### Crystals of space group P4mm that contain oxygen: band gaps

Below are the band gaps for 12 crystals of space group P4mm that contain oxygen, calculated with SCAN as implemented in VASP. These calculations start from structures that had already been relaxed with PBE. The mean atomic mass does not depend on the calculations at all, as it is fixed by the formula.

\begin{tabular}{lrr}
\hline
crystal & mean atomic mass (u) & band gap (eV) \\
\hline
PbZrO3 & 69.28 & 2.47 \\
TiSnPb2O6 & 67.70 & 2.48 \\
ZrTiPb2O6 & 64.95 & 2.78 \\
ZrTi2Pb3O9 & 63.50 & 2.26 \\
PbTiO3 & 60.61 & 2.29 \\
BaTi2PbO6 & 53.63 & 2.26 \\
BaYCuAgO5 & 53.07 & 0.00 \\
Ti2SnPbO6 & 51.76 & 1.44 \\
BaCaSn2O6 & 51.08 & 1.24 \\
WMoO6 & 46.97 & 0.44 \\
BaTiO3 & 46.64 & 2.16 \\
Ba2SrTi3O9 & 43.32 & 2.14 \\
\hline
\end{tabular}

Looking at the band gap, the extremes are ZrTiPb2O6 at 2.78 eV and BaYCuAgO5 at 0.00 eV. On the whole, a higher mean atomic mass goes along with a larger band gap in this set. This does not hold for BaYCuAgO5 and BaTiO3: the mean atomic mass of BaYCuAgO5 is higher (53.07 u compared with 46.64 u), but its band gap is smaller, 0.00 eV against 2.16 eV. PbZrO3 versus ZrTiPb2O6 breaks the pattern too. Although PbZrO3 is the one with the higher mean atomic mass (69.28 u, where ZrTiPb2O6 has 64.95 u), its band gap is smaller, with 2.47 eV for PbZrO3 compared with 2.78 eV for ZrTiPb2O6.